Here we look at 15 films that contain magnesium. For each one, the band gap and ionisation energy were computed with PBEsol, using SIESTA, and the results are collected in the table. The geometry of each crystal comes from an earlier relaxation with PBE, a separate method.

```
crystal	crystal structure	film	band gap (eV)	ionisation energy (eV)
Mg3CdO4(010)	C2/m	7.7 Å	0.772	4.353
MgScGaO4(11-20)	R3m	5.0 Å	3.030	5.565
Mg4TeSe3(11-20)	R3m	10.8 Å	2.223	5.593
CsMgCl3(11-20)	P6_3/mmc	7.5 Å	5.246	6.644
MgNb2O6(100)	P-42_1m	9.5 Å	2.968	7.519
MgGeP2(110)	I-42d	4.1 Å	1.312	5.518
Mg2CdO3(10-10)	P-3m1	5.4 Å	0.195	2.522
MgBe2Pb2S5(100)	C2/m	19.3 Å	0.378	5.391
MgTiO3(11-20)	R-3	10.2 Å	2.843	6.680
MgZnO2(11-20)	R-3m	6.1 Å	0.905	4.800
Mg2SeS(11-20)	P3m1	8.3 Å	3.036	6.189
MgSiP2(010)	Pna2_1	12.1 Å	1.649	5.468
SrMgS2(001)	–	12 Å, Mg at the surface	1.764	5.825
MgWO4(001)	P2/c	5.0 Å	4.286	7.635
CaMgH4(100)	P2_1/m	11.5 Å	2.432	5.491
```

Scanning the band gap column, you will find the largest value for CsMgCl3(11-20), at 5.246 eV, and the smallest for Mg2CdO3(10-10), at 0.195 eV. In this table, ionisation energy and band gap tend to move in the same direction, with a higher ionisation energy in most cases pairing with a larger band gap.

MgNb2O6(100) and CsMgCl3(11-20) run against this tendency. MgNb2O6(100) has the higher ionisation energy of the two (7.519 eV and 6.644 eV), while its band gap is smaller (2.968 eV and 5.246 eV). A second case worth looking at involves MgTiO3(11-20) and MgScGaO4(11-20). Here MgTiO3(11-20) has the higher ionisation energy, with 6.680 eV against 5.565 eV for MgScGaO4(11-20). Its band gap, however, is smaller, at 2.843 eV compared with 3.030 eV for MgScGaO4(11-20).